For 12 bromine-doped crystals that contain sulfur, the substitution energy, distance to the site's neighbours and change in volume per atom were calculated with SevenNet-l3i5 in SevenNet, and the results are collected in the following table.

| crystal | crystal structure | defect | substitution energy (eV) | mean distance to neighbours (Å) | change in volume (%) |
|---|---|---|---|---|---|
| Cd6Te2Se3S | P3m1 | Br-doped, cell of 36 atoms | -0.623 | 2.918 | -0.117 |
| Mg2SeS | P3m1 | Br-doped, cell of 32 atoms | 0.047 | 2.730 | 0.608 |
| TaInS2 | P-6m2 | Br-doped, cell of 36 atoms | 0.783 | 2.622 | 0.917 |
| Nb2BiSbS4 | P-3m1 | Br-doped, cell of 32 atoms | 0.753 | 2.662 | 1.416 |
| ZnS | wurtzite | Br-doped, cell of 36 atoms | 0.335 | 2.646 | 1.542 |
| MgZnS2 | P-4m2 | Br-doped, +1.5% biaxial strain in the (001) plane, cell of 32 atoms | 0.508 | 2.687 | 1.546 |
| NiPS | P2_13 | Br-doped, cell of 24 atoms | 1.049 | 2.391 | 1.552 |
| CdS2 | Pa-3 | Br-doped, cell of 24 atoms | 0.066 | 2.779 | 2.105 |
| Ga2Ag2TeS3 | C2 | Br-doped, cell of 32 atoms | 0.170 | 2.849 | 2.125 |
| LiGaS2 | P-3m1 | Br-doped, cell of 36 atoms | -0.352 | 2.796 | 2.180 |
| CuBS2 | I-42d | Br-doped, cell of 32 atoms | 0.974 | 2.275 | 2.598 |
| Ag2HgGeTe3S | Cm | Br-doped, cell of 32 atoms | -0.334 | 2.978 | 3.235 |

The substitution energy and the distance to the site's neighbours are broadly related in the opposite sense, a higher substitution energy usually going with a smaller distance to the site's neighbours. The tendency does not hold for Br-doped Ga2Ag2TeS3 and Br-doped Mg2SeS. Here Br-doped Ga2Ag2TeS3 has the higher substitution energy (0.170 eV, against 0.047 eV for Br-doped Mg2SeS), but its distance to the site's neighbours, 2.849 Å, is larger than the 2.730 Å found for Br-doped Mg2SeS. The values of the distance to the site's neighbours extend from 2.275 Å, obtained for Br-doped CuBS2, up to 2.978 Å, obtained for Br-doped Ag2HgGeTe3S. Averaged over the 3 crystals that contain tellurium, the distance to the site's neighbours amounts to 2.915 Å. For the rest of the table the corresponding mean is 2.621 Å. In each case the defect is neutral, and the energy is calculated for atoms exchanged with the pure elements.